**Computed bulk modulus and band gap for crystals of three elements**

For 10 crystals of three elements, the bulk modulus and band gap have been calculated with LDA, using the unnamed plane-wave code. The results are collected in the table below. The mean atomic mass is given by the composition and is therefore independent of the calculations reported here.

```
crystal,structure,bulk modulus (GPa),band gap (eV),mean atomic mass (u)
AlPO4,I-4,17,5.72,20.33
LiNbO3,R-3c,166,2.64,29.57
RbMnF3,cubic perovskite,83,0.90,39.48
YOF,R-3m,160,5.02,41.30
SrZrO3,P4mm,155,3.37,45.37
BaTiO3,R3m,147,2.15,46.64
SrSnO3,Pm-3m,172,1.72,50.87
LaOF,P4/nmm,128,4.57,57.97
TaO2F,P4_2/mmc,205,2.09,57.99
InGaP2,R3m,78,0.68,61.62
```

No clear relation between bulk modulus and mean atomic mass is apparent in this table. The bulk modulus ranges from 17 GPa for AlPO4 to 205 GPa for TaO2F.